Here are 9 crystals that contain hafnium, each with its volume per atom, minimum optical phonon frequency and maximum zone-centre phonon frequency without LO shift. None of these numbers is measured. They come from PBEsol calculations that I ran in VASP 6.6.1.

| crystal | structure | volume per atom (Å³) | min. optical phonon at Γ (cm⁻¹) | max. phonon at Γ, no LO shift (cm⁻¹) |
|---|---|---|---|---|
| KScHf2O6 | P4/mmm | 13.04 | -272.8 | 863 |
| Hf3SnO8 | Cmmm | 10.66 | -268.0 | 680 |
| Mg2ZrHfO6 | P4/mmm | 13.33 | -255.2 | 867 |
| CsCaHfNbO6 | F-43m | 13.61 | -150.4 | 833 |
| HfNbSn2O6 | P4/mmm | 13.39 | -131.6 | 706 |
| HfMoO5 | Pmn2_1 | 14.07 | -101.3 | 946 |
| Ba2HfPbO6 | Fm-3m | 14.89 | -98.3 | 761 |
| Hf2Al3Ir | R-3m | 16.39 | 88.8 | 497 |
| HfVNi2 | P4/mmm | 13.56 | 97.1 | 235 |

I see a general tendency for the minimum optical phonon frequency to be higher when the volume per atom is larger. It is a tendency, not a law. HfMoO5 and HfVNi2 break the pattern. With 14.07 Å³, HfMoO5 has the larger volume per atom (against 13.56 Å³ for HfVNi2), while its minimum optical phonon frequency of -101.3 cm⁻¹ is lower than the 97.1 cm⁻¹ of HfVNi2. I list imaginary frequencies as negative numbers in the table. Wherever one appears, the structure is not stable as it stands.